## Crystals of space group Pmn2_1 compared by volume per atom and density

This table collects 11 crystals of space group Pmn2_1 together with their volume per atom and density. The values come from calculations with PBEsol, run in GPAW. The mean atomic mass in the table is not a result of the calculations. It follows directly from the chemical formula.

```
crystal     mean atomic mass (u)  volume per atom (Å³)  density (g/cm³)
TiNbO4                      34.1                  11.0              5.2
ScVAlAs                     49.5                  16.3              5.0
ZrWO5                       50.7                  14.2              5.9
Cr2AsP                      52.5                  12.7              6.9
ZnSnN2                      53.0                  13.4              6.5
SiSn2C                      69.4                  18.7              6.1
FeTeS                       71.8                  16.6              7.2
CoPdGe2                     77.7                  14.3              9.0
ZnNiAs2Te2                  88.2                  24.3              6.0
CuAg2Sn                     99.5                  16.8              9.8
VSbTe4                     113.9                  26.6              7.1
```

The density runs from 5.0 g/cm³ for ScVAlAs up to 9.8 g/cm³ for CuAg2Sn. Crystals with a higher density mostly have a higher mean atomic mass as well.

The trend is not followed by Cr2AsP and ZnNiAs2Te2. The density of Cr2AsP is higher (6.9 g/cm³, against 6.0 g/cm³ for ZnNiAs2Te2), while the mean atomic mass of Cr2AsP, at 52.5 u, is lower than the 88.2 u of ZnNiAs2Te2. You might expect the crystal with heavier atoms to be denser. For ZnNiAs2Te2 and Cr2AsP it goes the other way, because the atoms of ZnNiAs2Te2 take up more room (24.3 Å³ against 12.7 Å³). Density is simply mean atomic mass divided by volume per atom, so the volume wins here. For FeTeS, the density is 7.2 g/cm³ and the mean atomic mass is 71.8 u. For VSbTe4, the density is close at 7.1 g/cm³, but the mean atomic mass is clearly different at 113.9 u.